**Crystals of space group R3m: effective electron mass, minimum direct gap and effective hole mass**

Ran 12 crystals of space group R3m in GPAW with PBEsol. The table lists the resulting effective electron mass, minimum direct gap and effective hole mass. Not computed: mean atomic mass. It is fixed by the formula.

| crystal | electron mass (mₑ) | minimum direct gap (eV) | hole mass (mₑ) | mean atomic mass (u) |
|---|---|---|---|---|
| VGaC2 | 0.63 | 1.4 | 0.879 | 36 |
| Rb2SeI3Cl3 | 0.40 | 1.5 | 0.865 | 82 |
| Hf2NiPtGe2 | 0.79 | 1.3 | 0.564 | 126 |
| Al2CS | 0.32 | 1.7 | 0.479 | 25 |
| LiAlTe2 | 0.14 | 0.3 | 0.467 | 72 |
| B2CS | 0.35 | 2.8 | 0.409 | 16 |
| Tl3AsS3 | 0.31 | 0.7 | 0.361 | 112 |
| AlCuAsCl | 0.19 | 1.0 | 0.329 | 50 |
| Cd3Cu2P10 | 0.23 | 1.0 | 0.305 | 52 |
| SnPbTeS | 0.54 | 1.0 | 0.302 | 121 |
| Ga2CS | 0.31 | 1.1 | 0.277 | 46 |
| Al8Sb4AsP3 | 0.18 | 0.4 | 0.218 | 54 |

Minimum direct gap and effective electron mass tend to rise together here. There are exceptions. One case that does not fit: B2CS against Hf2NiPtGe2. The minimum direct gap of B2CS is larger (2.8 eV against 1.3 eV). Its effective electron mass is smaller (0.35 mₑ against 0.79 mₑ). B2CS 0.35 mₑ, Al2CS 0.32 mₑ, Ga2CS 0.31 mₑ. Going down the group, effective electron mass decreases each time.